**Lattice parameter a and formation energy, calculated for crystals of the NiAs type**

Calculated with PET-OMat-S in UPET, the lattice parameter a and formation energy of 9 crystals of the NiAs type are listed here.

| crystal | a (Å) | formation energy (eV/atom) |
|---|---|---|
| TiSn | 3.8562 | −0.13 |
| CoGe | 3.5338 | −0.17 |
| RhTe | 4.0489 | −0.30 |
| MoC | 2.9161 | −0.03 |
| VN | 2.7534 | −1.10 |
| CuRh | 2.6642 | 0.08 |
| CoAs | 3.5713 | −0.26 |
| AlN | 2.8515 | −1.13 |
| TiAs | 3.6447 | −0.90 |

In these data, lattice parameter a does not follow formation energy in any clear way. The highest formation energy is that of CuRh, at 0.08 eV/atom, and the lowest is that of AlN, at −1.13 eV/atom.